Band gaps in a set of crystals of space group P-42_1m

We calculated the band gaps of 20 crystals of space group P-42_1m with HSE06, using VASP, and the results are collected in the table. For the structures themselves we relied on a previous relaxation with PBEsol. Unlike the other columns, the mean atomic mass needs no calculation beyond the chemical formula.

| crystal | mean atomic mass (u) | band gap (eV) |
|---|---|---|
| BaTe3 | 130.03 | 1.2 |
| YAgTe2 | 112.99 | 1.6 |
| LiSbTe2 | 95.97 | 0.0 |
| ZnWSe4 | 94.18 | 0.0 |
| HfAg4Se2S2 | 92.45 | 2.1 |
| TiAg4Se2S2 | 77.93 | 2.0 |
| TaWO4 | 71.46 | 0.0 |
| WS3 | 70.00 | 0.0 |
| WO3 | 57.96 | 2.3 |
| TaMoO4 | 56.82 | 0.0 |
| AlBiO4 | 49.99 | 1.9 |
| HfTiO4 | 48.39 | 3.9 |
| TaAlO4 | 45.32 | 5.1 |
| TiGeO4 | 30.75 | 3.3 |
| Y2Si3N4O3 | 30.51 | 4.1 |
| AlAsO4 | 27.65 | 3.6 |
| SiGeO4 | 27.45 | 4.9 |
| VAlO4 | 23.65 | 2.0 |
| Sc2Si3N4O3 | 23.18 | 3.7 |
| AlPO4 | 20.33 | 5.5 |

On the whole, crystals with a higher mean atomic mass have a smaller band gap, though there are exceptions. One exception is HfTiO4 compared with VAlO4. Although the mean atomic mass of HfTiO4 is higher, at 48.39 u against 23.65 u, its band gap of 3.9 eV is larger than the 2.0 eV of VAlO4. We see the same kind of departure with HfAg4Se2S2 and TaMoO4. Here the mean atomic mass is higher for HfAg4Se2S2 (92.45 u) than for TaMoO4 (56.82 u), and still the band gap of HfAg4Se2S2 is larger, at 2.1 eV as opposed to 0.0 eV for TaMoO4. Averaged over the 4 crystals that contain tungsten, the band gap comes to 0.6 eV. For the remaining crystals the mean is 2.8 eV.